**Table of basal-plane Drude plasma energy, lattice parameter a and Fermi velocity: crystals of space group P-6m2 that contain ruthenium**

For 9 crystals of space group P-6m2 that contain ruthenium, VASP 6.6.1 calculations at the PBEsol level give the basal-plane Drude plasma energy, lattice parameter a and Fermi velocity shown below. The column of mean atomic mass follows directly from each formula.

| crystal | basal-plane Drude plasma energy (eV) | a (Å) | mean Fermi velocity (×10⁵ m/s) | mean atomic mass (u) |
|---|---|---|---|---|
| IrRu3 | 8.33 | 2.70 | 6.11 | 123.86 |
| RhRu3 | 8.02 | 2.69 | 5.52 | 101.53 |
| PtRu3 | 7.63 | 2.71 | 5.00 | 124.57 |
| CoIrRu2 | 7.15 | 2.67 | 4.38 | 113.32 |
| CoRu2Mo | 6.51 | 2.69 | 3.67 | 89.26 |
| CoNiRu2 | 7.06 | 2.61 | 3.43 | 79.94 |
| NiPtRu2 | 6.22 | 2.69 | 3.11 | 113.98 |
| Co2NiRu | 5.85 | 2.55 | 2.87 | 69.41 |
| CoNi2Ru | 6.25 | 2.55 | 2.50 | 69.35 |

The basal-plane Drude plasma energy is highest for IrRu3, at 8.33 eV, and lowest for Co2NiRu, at 5.85 eV. A higher basal-plane Drude plasma energy tends to go with a higher Fermi velocity. Against this tendency, the basal-plane Drude plasma energy of CoNiRu2 exceeds that of CoRu2Mo (7.06 eV against 6.51 eV), while its Fermi velocity is lower: 3.43 ×10⁵ m/s against 3.67 ×10⁵ m/s. Averaged over the 4 crystals that contain nickel, the basal-plane Drude plasma energy is 6.34 eV. Over the remaining crystals it is 7.53 eV.